### Results for films that contain niobium: electron affinity and ionisation energy

The unnamed code was used with r2SCAN+D3(BJ)-ATM to calculate the electron affinity and ionisation energy of 12 films that contain niobium. The table gives the results.

```
crystal            crystal structure                    film  electron affinity (eV)  ionisation energy (eV)
NaNbO3(10-11)                      –   9 Å, O at the surface                    2.45                     6.8
NbN(110)                      I4_1md                  17.5 Å                    2.46                     2.9
Na2Nb2SO5(10-11)                   –   9 Å, S at the surface                    3.51                     6.7
TaNbO5(010)                   P2_1/m                   5.7 Å                    3.56                     6.5
YNbO4(010)                      C2/c                  16.4 Å                    3.57                     7.4
Na2Nb2SeO5(10-11)                  –  9 Å, Se at the surface                    3.74                     6.5
Sc2TaNbO8(010)                  Cmmm                   6.9 Å                    3.83                     7.3
Nb2AsP(010)                       Pc                  19.1 Å                    4.00                     4.1
Li2TaNbO6(11-20)                 R-3                   7.7 Å                    4.00                     7.2
NbGaO4(001)                     P2/c                   4.9 Å                    4.25                     7.3
Nb2Se3(010)                   P2_1/m                   5.2 Å                    4.48                     4.8
NbVO5(010)                        Cm                   9.2 Å                    4.93                     7.0
```

The ionisation energy is highest for YNbO4(010) and lowest for NbN(110). The values are 7.4 eV and 2.9 eV. Here the electron affinity does not follow the ionisation energy in any clear pattern. The crystals that contain oxygen number 9. They have a mean ionisation energy of 7.0 eV. For the rest it is 3.9 eV.